**Carbon-doped crystals that contain nitrogen: maximum atomic spin moment and maximum gap near the Fermi level**

The table below lists the maximum atomic spin moment and maximum gap near the Fermi level of 13 carbon-doped crystals that contain nitrogen, all calculated with PBE in CP2K. The crystal structures used here had been relaxed beforehand with PBEsol.

| crystal | crystal structure | defect | max. spin moment of an atom (μB) | max. gap near the Fermi level (eV) |
|---|---|---|---|---|
| AlN | zinc blende | C-doped, cell of 32 atoms | 0.494 | 2.485 |
| Si2GeN4 | P2_1/m | C-doped, cell of 28 atoms | 0.829 | 2.360 |
| Si3N4 | I-43d | C-doped, cell of 28 atoms | 0.702 | 2.290 |
| Si3Ge3N8 | Pm | C-doped, cell of 28 atoms | 0.803 | 2.084 |
| Sc2Al3InN6 | P31m | C-doped, cell of 36 atoms | 0.526 | 2.078 |
| YScAl4N6 | Cm | C-doped, cell of 36 atoms | 0.671 | 1.603 |
| AlBN2 | P-4m2 | C-doped, cell of 32 atoms | 0.625 | 1.576 |
| Hf3Si3N8 | R3 | C-doped, cell of 28 atoms | 0.827 | 1.477 |
| Ge3N4 | P31c | C-doped, cell of 28 atoms | 0.924 | 1.223 |
| TiSi5N8 | Pm | C-doped, cell of 28 atoms | 0.786 | 1.193 |
| Al2GaInN4 | P-42m | C-doped, cell of 32 atoms | 0.524 | 1.174 |
| Zr3Si3N8 | R3 | C-doped, cell of 28 atoms | 0.762 | 1.168 |
| Ge3Sn3N8 | P-6 | C-doped, cell of 28 atoms | 0.810 | 0.456 |

As for the maximum gap near the Fermi level, the two ends of the range are marked by C-doped AlN with 2.485 eV and by C-doped Ge3Sn3N8 with 0.456 eV. Knowing the maximum atomic spin moment of a crystal here tells you little about its maximum gap near the Fermi level, since the two show no clear connection. Although the maximum atomic spin moment of C-doped Sc2Al3InN6 (0.526 μB) is close to that of C-doped Al2GaInN4 (0.524 μB), the maximum gap near the Fermi level is 2.078 eV for C-doped Sc2Al3InN6 and 1.174 eV for C-doped Al2GaInN4.